# Table of Young's modulus, elastic constant C11 and Debye temperature for crystals of space group Pm-3n

Young's modulus, elastic constant C11 and Debye temperature, calculated with PBEsol in the unnamed plane-wave code, for 16 crystals of space group Pm-3n. Values are below.

```
crystal,Young's modulus (GPa),C11 (GPa),elastic Debye temperature (K)
AlW3,383.72,538,414.48
Mo3Si,356.85,502,533.42
Mo3Ge,332.85,470,483.64
NiMo3,304.28,512,464.63
RhMo3,285.50,517,425.83
GaRe3,272.45,533,324.67
V3Ni,268.78,406,548.48
Ta3Pt,266.92,459,307.18
Ta3Pd,244.56,429,313.37
Nb3Si,236.72,350,447.45
Nb3Sb,231.09,336,394.02
V3Cu,215.61,350,484.89
Fe3As,215.58,364,453.97
TiMo3,190.70,425,375.25
AgMo3,185.44,441,339.75
Mn3As,141.52,255,360.51
```

- Elastic constant C11 and Young's modulus tend to rise together here. There are exceptions.
- Not all pairs follow. For AgMo3, elastic constant C11 is 441 GPa and Young's modulus is 185.44 GPa. For Nb3Si, elastic constant C11 is 350 GPa and Young's modulus is 236.72 GPa. So the higher elastic constant C11 comes with the lower Young's modulus here.
- Another exception: GaRe3 against Mo3Si. The elastic constant C11 of GaRe3 is higher, 533 GPa against 502 GPa. Its Young's modulus is still lower, 272.45 GPa against 356.85 GPa.
- For elastic constant C11, AlW3 is at the top with 538 GPa and Mn3As at the bottom with 255 GPa.